Results for crystals of space group R-3m that contain tellurium: elastic constant C11, bulk modulus and elastic constant C44

The table lists elastic constant C11, bulk modulus and elastic constant C44 for 8 crystals of space group R-3m that contain tellurium, calculated with PBEsol in the unnamed plane-wave code.

| crystal | C11 (GPa) | bulk modulus (GPa) | C44 (GPa) |
|---|---|---|---|
| Ge8Te4SeS3 | 119.6 | 61.9 | 66 |
| Sn8Te4SeS3 | 93.8 | 53.4 | 50 |
| GePb4Te5 | 84.3 | 46.7 | 49 |
| Ni3Sn2Te2 | 121.3 | 80.0 | 48 |
| Pb8Te4SeS3 | 88.1 | 51.0 | 47 |
| Mg8TeSe4S3 | 125.8 | 66.3 | 45 |
| Cu4GeTe5 | 118.4 | 80.2 | 45 |
| ZrSn3Te8 | 40.1 | 29.6 | 7 |

In most cases a higher elastic constant C11 comes with a higher bulk modulus. The comparison between Mg8TeSe4S3 and Cu4GeTe5 breaks the pattern. The elastic constant C11 is 125.8 GPa for Mg8TeSe4S3 and 118.4 GPa for Cu4GeTe5, but the bulk modulus of Mg8TeSe4S3, 66.3 GPa, is lower than the 80.2 GPa found for Cu4GeTe5. The elastic constant C11 ranges from 40.1 GPa for ZrSn3Te8 to 125.8 GPa for Mg8TeSe4S3.